Crystals that contain gold, formation energy and mean nearest-neighbour distance

Calculated values, MS-PBEl in VASP: formation energy and mean nearest-neighbour distance for 14 crystals that contain gold, one row per crystal. The mean atomic mass is fixed by the formula, so it is not part of the calculated results.

```
crystal            structure  formation energy (eV/atom)  mean atomic mass (u)  mean nearest-neighbour distance (Å)
AuSi4                   Ccce                        0.29                    62                                 2.44
AuGe4                   Ccce                        0.09                    97                                 2.63
CuAu3                   Pmm2                       -0.01                   164                                 2.76
AgAu3                   Pmm2                       -0.03                   175                                 2.83
Au3Pd                   Pmm2                       -0.05                   174                                 2.81
InAu3                   Pmm2                       -0.12                   176                                 2.87
AuSn4                   Ccce                       -0.12                   134                                 2.87
In7Au4Sb               P-43m                       -0.28                   143                                 2.85
In7Au4Sn               P-43m                       -0.30                   143                                 2.84
AlGa2Au3O6              C2/m                       -1.33                    71                                 1.99
LaAuO3      cubic perovskite                       -1.34                    77                                 2.24
Sr2CuAuO4               C2/m                       -1.54                    62                                 2.10
NaSr2AuO4             P4/mmm                       -1.79                    57                                 2.22
Sr2LiAuO4             P4/mmm                       -1.87                    55                                 2.19
```

Replacing one element by the next in its group, AuSi4 2.44 Å, AuGe4 2.63 Å, AuSn4 2.87 Å, raises the mean nearest-neighbour distance each time. I see a tendency for the mean atomic mass to be higher where the mean nearest-neighbour distance is larger. Compare AuSn4 and Au3Pd. The mean nearest-neighbour distance of AuSn4 is larger (2.87 Å against 2.81 Å), and still its mean atomic mass is lower (134 u against 174 u). There is one more case of this kind. Although the mean nearest-neighbour distance of NaSr2AuO4 (2.22 Å) is larger than that of AlGa2Au3O6 (1.99 Å), the mean atomic mass of NaSr2AuO4 is lower, 57 u compared with 71 u for AlGa2Au3O6.